Table of distance to the site's neighbours, change in volume per atom and density of states near the Fermi level: point defects in crystals that contain selenium

Calculations with PBE in VASP 6.6.1 give the distance to the site's neighbours, change in volume per atom and density of states near the Fermi level of the 8 point defects in crystals that contain selenium collected in the table.

```
crystal	crystal structure	defect	mean distance to neighbours (Å)	change in volume (%)	DOS within 0.4 eV of the Fermi level (states/eV per atom)
Cd2SeS	R-3m	I-doped, cell of 28 atoms	3.0785	2.36	0.08
Cr2Se3	R-3	25% Sn	2.7892	10.37	0.29
PtTeSe	P3m1	Sb-doped, cell of 27 atoms	2.8871	3.12	0.35
GaInSe2	P4/mmm	Sb-doped, cell of 32 atoms	2.9251	0.80	0.40
Cu3AsSe4	I-42m	Ge-doped, cell of 32 atoms	2.4526	-0.53	0.43
PdTeSe	P3m1	S-doped, cell of 27 atoms	2.5007	-0.66	0.44
Sr5Si2Se	P4/mmm	20% La	3.3388	-4.69	0.72
FeSe	NiAs type	Sb-doped, cell of 32 atoms	2.6399	1.18	1.11
```

No crystal in the table exceeds Sb-doped FeSe in density of states near the Fermi level, which reaches 1.11 states/eV per atom there, and none falls below I-doped Cd2SeS, at 0.08 states/eV per atom. There is a tendency for density of states near the Fermi level and change in volume per atom to run in opposite directions: a higher density of states near the Fermi level generally comes with a smaller change in volume per atom. Compare Sb-doped FeSe with Ge-doped Cu3AsSe4. The density of states near the Fermi level of Sb-doped FeSe is 1.11 states/eV per atom, that of Ge-doped Cu3AsSe4 0.43 states/eV per atom, and yet the change in volume per atom of Sb-doped FeSe (1.18 %) is larger than that of Ge-doped Cu3AsSe4 (-0.53 %).